For 7 crystals with the cubic perovskite structure the table gives lattice parameter a, band gap and density. The numbers were calculated with PBEsol, run in SIESTA.

\begin{tabular}{lrrr}
\hline
crystal & a (Å) & band gap (eV) & density (g/cm³) \\
\hline
RbTaO3 & 4.02 & 1.9 & 8.029 \\
LiCdCl3 & 5.12 & 1.8 & 2.786 \\
NaCdCl3 & 5.14 & 1.8 & 2.951 \\
RbNbO3 & 4.03 & 1.3 & 5.728 \\
MgNbO3 & 3.97 & 0.0 & 4.396 \\
NiBiO3 & 3.79 & 0.0 & 9.663 \\
SrGeO3 & 3.84 & 0.0 & 6.126 \\
\hline
\end{tabular}

Lattice parameter a and density roughly move against each other: where the lattice parameter a is larger, the density is mostly lower. RbTaO3 breaks this: its lattice parameter a is larger than that of MgNbO3, 4.02 Å against 3.97 Å, yet its density is higher, 8.029 g/cm³ against 4.396 g/cm³.

Same lattice parameter a roughly, 4.02 Å for RbTaO3 and 3.97 Å for MgNbO3, but a clear gap in density, 8.029 g/cm³ against 4.396 g/cm³. NaCdCl3 has the largest lattice parameter a in the table, 5.14 Å, while NiBiO3 has the smallest, 3.79 Å. The band gaps here come from PBEsol, which usually puts them below the measured values.